SevenNet was used to compute the mean nearest-neighbour distance and transverse speed of sound of 12 crystals that contain indium with SevenNet-l3i5. The table collects the results.

| crystal | structure | mean nearest-neighbour distance (Å) | transverse speed of sound (km/s) |
|---|---|---|---|
| InAuTeSe | P3m1 | 2.68 | 0.98 |
| InAg2AuPd | R3m | 2.84 | 1.25 |
| Ga3In2Sb5 | C2 | 2.72 | 1.71 |
| InW6Sn | Pm-3 | 2.63 | 1.92 |
| Ga4In2SbAs4P | Pm | 2.50 | 2.31 |
| Na3Ga2In3N6 | P-6 | 2.05 | 2.49 |
| In4Si2GeSnO14 | Cm | 1.81 | 2.93 |
| ScInO3 | R-3c | 2.08 | 3.10 |
| YInN2 | R-3m | 2.39 | 3.30 |
| YScInN3 | P3m1 | 2.35 | 3.80 |
| AlGa4InN6 | P3m1 | 1.97 | 3.83 |
| Sc4Al3GaIn2N10 | Cm | 2.17 | 4.04 |

The mean nearest-neighbour distance ranges from 1.81 Å for In4Si2GeSnO14 up to 2.84 Å for InAg2AuPd. In most cases, the crystal with the higher transverse speed of sound has the smaller mean nearest-neighbour distance. The tendency does not hold for Sc4Al3GaIn2N10 and In4Si2GeSnO14. With 4.04 km/s against 2.93 km/s, Sc4Al3GaIn2N10 has the higher transverse speed of sound, but with 2.17 Å against 1.81 Å, its mean nearest-neighbour distance is larger.

Keep in mind that a calculated crystal is not always a real one. These results do not show whether each can be made, and some exist only on paper.